Status of the band gap on the k-point mesh and formation energy calculations for crystals that contain zinc

The table below lists the band gap on the k-point mesh and formation energy I have calculated so far for 11 crystals that contain zinc, using PBE+U in VASP. Zero stands for any gap under 0.1 eV.

| crystal | structure | gap on the k-point mesh (eV) | formation energy (eV/atom) |
|---|---|---|---|
| GdZn9Ag2 | P6_3/mmc | 0.0 | -0.15 |
| ZnTl2FeF7 | Imma | 2.9 | -2.44 |
| EuZn3Al7 | R-3c | 0.0 | -0.10 |
| EuTb2Zn11 | Immm | 0.0 | -0.31 |
| LiZnCoF6 | P4_2nm | 1.8 | -2.58 |
| Zn2CrAs2O9 | P1 | 1.0 | -1.72 |
| VMnZn2F10 | P2_1/c | 0.6 | -2.80 |
| Ta2MnZn2O8 | C2/c | 3.0 | -2.68 |
| GdZn6Cu2Ir4 | Immm | 0.0 | -0.27 |
| Eu2Zn5In | Cmcm | 0.0 | -0.27 |
| Rb2Zn4Fe2O7 | P4_2/mnm | 1.1 | -1.63 |

I see a general tendency for a larger band gap on the k-point mesh to go with a lower formation energy. The trend fails for ZnTl2FeF7 and VMnZn2F10. ZnTl2FeF7 leads in band gap on the k-point mesh, 2.9 eV to 0.6 eV, and yet its formation energy of -2.44 eV/atom is higher than the -2.80 eV/atom of VMnZn2F10. Averaged over the 3 crystals that contain europium, the band gap on the k-point mesh is 0.0 eV. For the rest it is 1.3 eV.